### Survey of volume per atom and density in crystals that contain barium

Calculations with PET-MAD-S 1.6 in UPET 0.3.1 gave the volume per atom and density of the 13 crystals that contain barium shown below. The column of mean atomic mass derives from composition alone.

| crystal | volume per atom (Å³) | mean atomic mass (u) | density (g/cm³) |
|---|---|---|---|
| BaO (rock salt) | 21.264 | 76.66 | 6.0 |
| Ba2ScNbO6 (P4/mmm) | 14.022 | 50.85 | 6.0 |
| BaCa2F6 (Immm) | 15.490 | 36.83 | 3.9 |
| BaBrF (P4/nmm) | 25.506 | 78.74 | 5.1 |
| Ba2NbInO6 (Fm-3m) | 14.341 | 57.84 | 6.7 |
| Ba3Mg2Ta3Sb10 (Amm2) | 26.926 | 123.39 | 7.6 |
| Ba2ZrTiSe6 (Pmm2) | 27.701 | 88.76 | 5.3 |
| Ba4Mg2In2SiGe3 (Fmm2) | 31.098 | 89.46 | 4.8 |
| BaAg2GeSe3S (Cm) | 26.133 | 86.83 | 5.5 |
| BaHfBiSb (R3m) | 33.280 | 161.64 | 8.1 |
| BaGe (Cmcm) | 33.095 | 104.98 | 5.3 |
| Ba3SrNb2O9 (P-3m1) | 15.658 | 55.29 | 5.9 |
| Ba2YTaO6 (Fm-3m) | 15.120 | 64.05 | 7.0 |

The volume per atom ranges from 14.022 Å³ for Ba2ScNbO6 to 33.280 Å³ for BaHfBiSb. Where the mean atomic mass is higher, the volume per atom is mostly larger too. An exception is Ba2NbInO6. With a higher mean atomic mass than BaCa2F6 (57.84 u and 36.83 u), it has the smaller volume per atom (14.341 Å³ and 15.490 Å³).